## Crystals that contain carbon: mean nearest-neighbour distance and density

Calculations with PBE in VASP gave the mean nearest-neighbour distance and density of 11 crystals that contain carbon shown in the table. Mean atomic masses are obtained from the formulas and are independent of the calculations.

| crystal | mean nearest-neighbour distance (Å) | mean atomic mass (u) | density (g/cm³) |
|---|---|---|---|
| HfTa5C6 (P-3m1) | 2.2446 | 96.28 | 14.00 |
| HfTa4NbC2N4 (P3m1) | 2.2336 | 89.60 | 13.13 |
| Cu3TeC (Pmmm) | 2.1272 | 66.05 | 7.02 |
| Si3CO8 (Cmmm) | 1.6891 | 18.69 | 4.00 |
| NbWCO (P3m1) | 2.0380 | 76.19 | 9.83 |
| Ti2Si3C5 (R3m) | 1.9249 | 24.00 | 3.45 |
| HfNbC2 (C2/c) | 2.2649 | 73.85 | 10.35 |
| ZrTiC2 (Pmmn) | 2.2319 | 40.78 | 5.85 |
| ZrSi3C4 (P3m1) | 1.9463 | 27.94 | 3.90 |
| Si7SnC8 (R3m) | 1.9032 | 25.71 | 3.82 |
| SiSnC2 (P-4m2) | 1.9959 | 42.70 | 5.38 |

The data show a general tendency for density to increase as mean nearest-neighbour distance increases. One exception: mean nearest-neighbour distance is 1.9249 Å for Ti2Si3C5 and 1.6891 Å for Si3CO8, while density is 3.45 g/cm³ for Ti2Si3C5 and 4.00 g/cm³ for Si3CO8, so the density of Ti2Si3C5 is lower despite its larger mean nearest-neighbour distance.